Calculated Fermi velocity and density of states near the Fermi level for crystals of three elements

Below, the Fermi velocity and density of states near the Fermi level are listed for 13 crystals of three elements. These values were obtained from calculations with r2SCAN in GPAW 26.7.0. The column with the mean atomic mass is given by the formula alone and is not a calculated result.

| crystal | structure | mean atomic mass (u) | mean Fermi velocity (×10⁵ m/s) | DOS within 0.2 eV of the Fermi level (states/eV per atom) |
|---|---|---|---|---|
| TiMoN2 | R-3m | 43 | 5.3 | 0.520 |
| Al2CoAg | Heusler | 55 | 5.3 | 0.571 |
| LiMgPd2 | Heusler | 61 | 11.5 | 0.173 |
| AlCuAg2 | Cm | 77 | 10.7 | 0.257 |
| AlNi2W | Heusler | 82 | 4.1 | 0.594 |
| MgGeSb2 | P3m1 | 85 | 3.2 | 0.362 |
| NaHgBr2 | R-3m | 96 | 1.8 | 0.996 |
| CoPdSn2 | P-3m1 | 101 | 6.7 | 0.538 |
| TiRu2W | P4/mmm | 108 | 4.7 | 0.675 |
| MgAg2Au | Heusler | 109 | 13.0 | 0.284 |
| HgZnTe2 | R-3m | 130 | 6.0 | 0.541 |
| GaHgRe2 | P4/mmm | 161 | 4.7 | 0.895 |
| PtRuW2 | Pmm2 | 166 | 4.4 | 0.741 |

The density of states near the Fermi level is highest for NaHgBr2 (0.996 states/eV per atom) and lowest for LiMgPd2 (0.173 states/eV per atom). Where the Fermi velocity is higher, the density of states near the Fermi level is mostly lower. An exception is seen with Al2CoAg and MgGeSb2: Al2CoAg has the higher Fermi velocity (5.3 ×10⁵ m/s against 3.2 ×10⁵ m/s), yet its density of states near the Fermi level (0.571 states/eV per atom) is higher than that of MgGeSb2 (0.362 states/eV per atom).